A computational survey of lattice parameter a, formation energy and density in crystals of the CsCl type

For 16 crystals of the CsCl type, the lattice parameter a, formation energy and density given below were computed with UPET at the PET-OMat-S level.

| crystal | a (Å) | formation energy (eV/atom) | density (g/cm³) |
|---|---|---|---|
| NiPt | 2.98 | −0.02 | 15.869 |
| AgW | 3.21 | 1.18 | 14.586 |
| MgPt | 3.17 | −0.83 | 11.483 |
| AgRu | 3.15 | 0.87 | 11.078 |
| ScPt | 3.31 | −1.21 | 11.022 |
| PdSn | 3.36 | −0.36 | 9.815 |
| SnBi | 3.90 | 0.14 | 9.179 |
| InBi | 3.90 | 0.09 | 9.034 |
| ZrMo | 3.34 | 0.08 | 8.349 |
| MnGa | 3.00 | −0.07 | 7.702 |
| YNi | 3.38 | −0.38 | 6.361 |
| YAs | 3.58 | −1.06 | 5.930 |
| CsH | 3.86 | −0.13 | 3.878 |
| SrLi | 4.24 | 0.03 | 2.061 |
| NaSr | 4.50 | 0.02 | 2.013 |
| CaMg | 3.97 | −0.07 | 1.712 |

Crystals with a larger lattice parameter a tend to have a lower density. One departure from the trend concerns ScPt and MnGa: the lattice parameter a of ScPt is larger (3.31 Å versus 3.00 Å), yet its density (11.022 g/cm³) is higher than that of MnGa (7.702 g/cm³). Crystals that contain platinum, 3 in number, show a mean lattice parameter a of 3.15 Å, whereas the others show a mean of 3.65 Å. Among the crystals considered, NaSr has the largest lattice parameter a (4.50 Å), while NiPt has the smallest (2.98 Å). Although NiPt and MnGa have nearly the same lattice parameter a (2.98 Å and 3.00 Å), their density differs clearly, at 15.869 g/cm³ and 7.702 g/cm³.